We begin with a table of 15 crystals of space group Fm-3m. It shows the shear modulus, elastic constant C11, maximum atomic spin moment and elastic constant C12 of each crystal, calculated in VASP with PBEsol.

```
crystal    shear modulus (GPa)  C11 (GPa)  max. spin moment of an atom (μB)  C12 (GPa)
Ba2TiRuO6                109.5     338.51                             1.310        120
Ca2NiWO6                  74.0     292.23                             1.566        107
Ni7Cu                     96.4     290.76                             0.590        181
Ni7Au                     89.5     288.55                             0.669        180
Ni7Sb                     78.0     269.05                             0.499        176
Sr2NiMoO6                 77.3     261.17                             1.554        108
Fe3Pd                     61.2     234.50                             2.829        177
GaFe3                     70.9     229.98                             2.362        189
Ba2NiMoO6                 74.8     227.52                             1.563        108
Ba2FeTeO6                 74.4     216.35                             3.676        107
Ba2CoWO6                  63.4     202.97                             2.587        122
Cs2VPbCl6                 14.7      69.83                             2.541         14
Cs2MnF6                    7.2      27.77                             2.696         14
Cs2MnCl6                   6.6      19.16                             2.833          9
Cs2MoCl6                   5.6      16.87                             1.602          9
```

- The table suggests an inverse connection between shear modulus and maximum atomic spin moment. Crystals with a higher shear modulus usually show a smaller maximum atomic spin moment.
- The tendency does not hold for every pair. Compare Ba2FeTeO6 and Cs2MoCl6: Ba2FeTeO6 has the higher shear modulus (74.4 GPa against 5.6 GPa), while its maximum atomic spin moment is larger (3.676 μB against 1.602 μB).
- Of the crystals in the table, Ba2FeTeO6 has the largest maximum atomic spin moment, 3.676 μB, and Ni7Sb has the smallest, 0.499 μB.
- If we separate the 6 crystals that contain nickel from the rest, we find an average maximum atomic spin moment of 1.074 μB for this group and 2.493 μB for the remaining crystals.
- For Ba2NiMoO6 the shear modulus is 74.8 GPa and for Ba2FeTeO6 it is 74.4 GPa, almost the same value. The maximum atomic spin moment, on the other hand, is 1.563 μB for Ba2NiMoO6 and 3.676 μB for Ba2FeTeO6.